Calculated maximum atomic spin moment and maximum shift of a host atom for point defects in crystals that contain indium

The maximum atomic spin moment and maximum shift of a host atom given here for 10 point defects in crystals that contain indium were obtained by calculation, using PBE as implemented in the unnamed plane-wave code.

```
crystal      crystal structure                                      defect  max. spin moment of an atom (μB)  max. shift of a host atom (Å)
In2CdO4                 spinel                Cd vacancy, cell of 27 atoms                              0.44                            0.1
GaInO3                     R-3                In vacancy, cell of 39 atoms                              0.43                            0.2
Al3InO6                     R3                In vacancy, cell of 39 atoms                              0.44                            0.3
Y2AlGa2InN6                 P1   Y vacancy (site 1 of 2), cell of 35 atoms                              0.54                            0.3
Al3Ga2InN6                P3m1           Al interstitial, cell of 49 atoms                              0.10                            0.3
ZnAlInO4                   R3m                Al vacancy, cell of 48 atoms                              0.32                            0.4
Al2GaInO6                   R3  Al vacancy (site 2 of 2), cell of 39 atoms                              0.38                            0.4
In5BN6                      Cm            N interstitial, cell of 37 atoms                              0.25                            0.8
In4AsPO10                   P1  In vacancy (site 4 of 4), cell of 31 atoms                              0.08                            1.1
ScInO3                P6_3/mmc                In vacancy, cell of 29 atoms                              0.26                            1.2
```

Crystals with a larger maximum shift of a host atom mostly have a smaller maximum atomic spin moment, though not in every case. The Al vacancy in ZnAlInO4 and the Al interstitial in Al3Ga2InN6 go against this tendency. The maximum shift of a host atom of the Al vacancy in ZnAlInO4 (0.4 Å) is larger than that of the Al interstitial in Al3Ga2InN6 (0.3 Å), yet its maximum atomic spin moment (0.32 μB) is larger than the maximum atomic spin moment of the Al interstitial in Al3Ga2InN6 (0.10 μB).

The same kind of exception appears for the Y vacancy in Y2AlGa2InN6 and the In vacancy in GaInO3. Although the Y vacancy in Y2AlGa2InN6 has the larger maximum shift of a host atom, with 0.3 Å against 0.2 Å, the maximum atomic spin moment of the Y vacancy in Y2AlGa2InN6 is larger, at 0.54 μB compared with 0.43 μB for the In vacancy in GaInO3. Averaged over the 4 crystals that contain gallium, the maximum shift of a host atom is 0.3 Å. For the remaining crystals the mean is 0.7 Å. The maximum shift of a host atom ranges from 0.1 Å for the Cd vacancy in In2CdO4 to 1.2 Å for the In vacancy in ScInO3.